### Calculated maximum zone-centre phonon frequency without LO shift, band gap and volume per atom of crystals of space group C2

The table below lists the maximum zone-centre phonon frequency without LO shift, band gap and volume per atom of 13 crystals of space group C2, all calculated with PBEsol in the unnamed plane-wave code. It is typical for band gaps from PBEsol to fall short of measured values.

```
crystal       max. phonon at Γ, no LO shift (cm⁻¹)  band gap (eV)  volume per atom (Å³)
Mg2Cd2Te3Se                                  272.1           1.37                 31.95
AuSnAs                                       235.1           0.00                 24.18
Na2Al2SeS3                                   445.3           3.23                 23.08
Si5Ge6Pb                                     400.5           0.31                 22.60
Al3Ga2P5                                     438.6           1.47                 20.33
ZnCu2SiSe2S2                                 472.7           0.81                 19.05
Cu3PSe2S2                                    428.9           0.41                 18.30
AlGaCu2Se2O2                                 691.0           0.00                 15.67
TiTaSi2Ge2                                   376.4           0.00                 14.84
Cu4AgSn                                      218.7           0.00                 13.90
Si2GeO6                                     1091.0           4.67                 13.04
NiCu4Sn                                      254.7           0.00                 12.68
LuInSi2O7                                   1084.2           3.50                 12.26
```

The maximum zone-centre phonon frequency without LO shift spans the range from 218.7 cm⁻¹ for Cu4AgSn to 1091.0 cm⁻¹ for Si2GeO6. As a loose trend, the band gap is larger in those crystals whose maximum zone-centre phonon frequency without LO shift is higher. The trend is not without exceptions. The maximum zone-centre phonon frequency without LO shift of AlGaCu2Se2O2 is higher than that of Mg2Cd2Te3Se, 691.0 cm⁻¹ compared with 272.1 cm⁻¹, but the band gap of AlGaCu2Se2O2 is smaller: 0.00 eV against 1.37 eV. A mean maximum zone-centre phonon frequency without LO shift of 955.4 cm⁻¹ for the 3 crystals that contain oxygen compares with 354.3 cm⁻¹ for all the others.